For each of 9 films that contain oxygen, the table gives band gap and mean nearest-neighbour distance. The values come from calculations with PBEsol, carried out in the unnamed plane-wave code.

| crystal | crystal structure | film | band gap (eV) | mean nearest-neighbour distance (Å) |
|---|---|---|---|---|
| Li3Al2GaO6(010) | C2/m | 8.5 Å | 3.43 | 1.8876 |
| TiO2(110) | P4_2/mnm | 9.7 Å | 1.44 | 1.8813 |
| Ag6TeO6(10-11) | R-3 | 10.0 Å | 0.24 | 2.0560 |
| Mg3Zn2CdO6(10-10) | P31m | 10.0 Å | 1.76 | 1.9438 |
| ZrO2(100) | Pca2_1 | 13.1 Å | 3.58 | 2.0167 |
| NaCoO2(11-20) | R-3m | 4.3 Å | 0.00 | 1.9539 |
| SrO2(100) | – | 10 Å, O at the surface | 2.52 | 1.8059 |
| CaZnO2(11-20) | R-3m | 6.4 Å | 1.54 | 2.0782 |
| Ti3O5(001) | – | 10 Å, Ti at the surface | 0.00 | 1.8835 |

Between mean nearest-neighbour distance and band gap there is no evident correlation here. The largest mean nearest-neighbour distance in the table belongs to CaZnO2(11-20) (2.0782 Å), the smallest mean nearest-neighbour distance to SrO2(100) (1.8059 Å). TiO2(110) and Ti3O5(001) have nearly the same mean nearest-neighbour distance (1.8813 Å and 1.8835 Å), but their band gap differs clearly: 1.44 eV and 0.00 eV.